Calculations with LDA+U in GPAW gave the net spin moments per atom of 7 crystals that contain iron, which the table reports. The crystal structures were relaxed beforehand with PBEsol. The mean atomic mass is taken from the formula, not calculated.

| crystal | mean atomic mass (u) | net moment per atom (μB) |
|---|---|---|
| BaHfFe2O6 (R3) | 52.35 | 0.0 |
| TaFeS2O2 (P2/m) | 55.49 | 0.0 |
| MnFeF4 (Cmmm) | 31.13 | 0.2 |
| FePb2BiO6 (Fm-3m) | 77.52 | 0.3 |
| Fe3S4 (F-43m) | 42.25 | 0.9 |
| Fe2BiSbO6 (R3) | 53.84 | 1.0 |
| Fe2BiPO6 (R3m) | 44.76 | 1.0 |

The 3 crystals that contain bismuth have a mean net spin moment per atom of 0.8 μB, the others a mean of 0.3 μB. In this set, the net spin moment per atom does not follow the mean atomic mass in any clear way. These results do not establish that all listed crystals can be made, and some of them are known only on paper.